Calculated formation energy, volume per atom and Fermi velocity of crystals that contain molybdenum

This section records the formation energy, volume per atom and Fermi velocity calculated for 10 crystals that contain molybdenum. All values came from PBE calculations carried out in SIESTA 5.4.2.

```
crystal            formation energy (eV/atom)  volume per atom (Å³)  mean Fermi velocity (×10⁵ m/s)
ZrNbMo2 (Heusler)                      -0.022                17.726                           5.241
ScCrMo2 (P2/m)                          0.227                15.782                           3.389
IrMo (CsCl type)                        0.301                15.571                           3.912
Ti2RuMo (P4/mmm)                       -0.415                15.308                           4.674
IrMo (R-3m)                            -0.128                15.036                           6.203
MnMo (CsCl type)                        0.171                13.412                           3.229
NbMoN (P3m1)                           -0.588                13.149                           5.338
TaMoC2 (P-3m1)                         -0.125                11.149                           3.848
MoC (WC type)                          -0.204                10.422                           5.513
TiMoN2 (P4/mmm)                        -1.108                 9.951                           5.176
```

Crystals with a larger volume per atom tended to have a higher formation energy as well. One exception was Ti2RuMo, whose volume per atom of 15.308 Å³ was larger than the 11.149 Å³ of TaMoC2, while its formation energy, -0.415 eV/atom, was lower than that of TaMoC2, -0.125 eV/atom.